**Band gap and electron affinity across single layers**

Here we have 15 single layers, and for each one the table lists the band gap and electron affinity, which we calculated with PBE in ABINIT. Just so it's clear, the relaxation of the structures was done earlier, with PBEsol.

```
crystal    band gap (eV)  electron affinity (eV)
VS2                 0.00                   5.880
CoBr2               0.29                   5.619
ZrHfSe2S2           0.44                   5.252
ZnSnI6              0.95                   5.152
AgBr                1.84                   4.461
MnCdCl4             1.97                   4.305
BP                  0.90                   4.212
AlBSb2              0.67                   4.128
InSe                1.77                   3.627
AlBP2               1.67                   3.586
ZnCdCl4             4.20                   3.577
CuBr                1.62                   3.525
AlP                 2.36                   2.992
AlBN2               3.31                   1.940
LiBr                5.42                   1.894
```

The electron affinity spans from 1.894 eV for LiBr up to 5.880 eV for VS2. A crystal with a larger electron affinity here usually has a smaller band gap, though it isn't a strict rule.

If you compare MnCdCl4 with CuBr, it goes against the trend. MnCdCl4 has the larger electron affinity (4.305 eV against 3.525 eV), and still its band gap (1.97 eV) is larger than that of CuBr (1.62 eV). For the electron affinity, the 4 crystals that contain aluminium give a mean of 3.162 eV, and all the others a mean of 4.319 eV.